A look at density of states near the Fermi level, change in volume per atom and substitution energy in phosphorus-doped crystals

For 16 phosphorus-doped crystals, the density of states near the Fermi level, change in volume per atom and substitution energy listed here come from calculations with PBEsol, carried out in VASP 6.6.1.

```
crystal    crystal structure                                                             defect  DOS within 0.4 eV of the Fermi level (states/eV per atom)  change in volume (%)  substitution energy (eV)
Ba2TiNbO6             P4/mmm                                          P-doped, cell of 40 atoms                                                      0.188                 3.259                     6.244
NbN                NiAs type                                          P-doped, cell of 36 atoms                                                      0.238                 2.876                     3.808
Hf2TiCN2                P3m1                                          P-doped, cell of 24 atoms                                                      0.293                 3.832                     1.208
ZrTiCN                   R3m                                          P-doped, cell of 28 atoms                                                      0.310                 3.401                     0.875
Zr6CN5                  P2/m                                          P-doped, cell of 24 atoms                                                      0.310                 4.151                     3.089
Zr5HfN6                 Pmmm                                          P-doped, cell of 24 atoms                                                      0.325                 4.297                     3.204
VSi3C4                  P3m1                                          P-doped, cell of 32 atoms                                                      0.332                 3.595                     1.515
TaSiC2                P6_3mc                                          P-doped, cell of 32 atoms                                                      0.339                 2.853                    −0.083
Bi2Se               I4_1/amd                                          P-doped, cell of 24 atoms                                                      0.352                −0.860                     1.049
AuSb2                   Pa-3                                          P-doped, cell of 24 atoms                                                      0.403                −1.958                     0.461
TiN                rock salt                                          P-doped, cell of 32 atoms                                                      0.422                 3.884                     4.311
CuO                 P4_2/mmc                                          P-doped, cell of 32 atoms                                                      0.509                 3.314                     2.088
Ti2N                I4_1/amd                                          P-doped, cell of 30 atoms                                                      0.509                 3.960                     3.793
PdS                NiAs type  P-doped, +2% biaxial strain in the (0001) plane, cell of 36 atoms                                                      0.555                 0.075                    −0.428
Mn2B                  I4/mcm                                          P-doped, cell of 24 atoms                                                      1.030                 2.848                     0.506
Co2B                  I4/mcm                                          P-doped, cell of 24 atoms                                                      1.076                 2.779                    −0.108
```

In most cases, the crystals with the larger change in volume per atom are also the ones with the higher substitution energy. The trend does not always hold. P-doped Hf2TiCN2 has a larger change in volume per atom than P-doped NbN (3.832 % against 2.876 %), yet its substitution energy is lower: 1.208 eV compared with 3.808 eV.

All defects are taken as neutral, with energies given for atoms exchanged with the pure elements.